Table contents: elastic constant C44 and band gap of 6 crystals of space group P4/mmm that contain chlorine, from r2SCAN calculations performed with the unnamed plane-wave code.

\begin{tabular}{lrr}
\hline
crystal & C44 (GPa) & band gap (eV) \\
\hline
In2ICl & 1.6 & 1.038 \\
Tl2ICl & 2.3 & 2.106 \\
LaSc2S4Cl & 8.3 & 0.985 \\
BaSrAsCl & 14.5 & 0.000 \\
BaSrPCl & 15.6 & 0.000 \\
MgZr2As3Cl & 32.4 & 0.000 \\
\hline
\end{tabular}

Among the listed crystals, elastic constant C44 is highest for MgZr2As3Cl (32.4 GPa) and lowest for In2ICl (1.6 GPa). Crystals with a higher elastic constant C44 tend to have a smaller band gap. For Tl2ICl and In2ICl the trend does not hold: Tl2ICl has the higher elastic constant C44 (2.3 GPa, 1.6 GPa for In2ICl), and its band gap of 2.106 eV is larger than the 1.038 eV of In2ICl.

Whether each of these crystals can be made is not addressed by calculations of this kind, and some exist only in computation.